### Calculated band gaps of crystals that contain oxygen

Calculated values (LDA, GPAW) of the band gaps for 15 crystals that contain oxygen follow. The mean atomic mass is not a calculated result. It follows from the formula.

| crystal | band gap (eV) | mean atomic mass (u) |
|---|---|---|
| Ba2ZnMoO6 (Fm-3m) | 2.18 | 53 |
| BaMoO4 (I4_1/a) | 4.17 | 50 |
| Mg3CdO4 (Pm-3m) | 1.17 | 31 |
| Cu2HgO4 (I4_1/amd) | 0.30 | 56 |
| Ga2O3 (R-3) | 2.72 | 37 |
| HfO2 (P2_1/c) | 3.92 | 70 |
| La2ScAlO6 (P4/mmm) | 2.86 | 45 |
| CaCdSn2O4 (Pm) | 0.84 | 57 |
| PbSb2O6 (P-31m) | 2.01 | 61 |
| Hf3TiO8 (Cmmm) | 2.61 | 59 |
| Si2CO6 (C222) | 5.79 | 18 |
| MgZnO2 (C2/m) | 2.04 | 30 |
| GeSnO4 (I4_1/a) | 1.51 | 43 |
| BaTiSO2 (P4/mmm) | 0.41 | 50 |
| RuO2 (rutile) | 0.00 | 44 |

Sorting by band gap gives no recognisable order in mean atomic mass. The largest band gap in the table belongs to Si2CO6 (5.79 eV), the smallest to RuO2 (0.00 eV).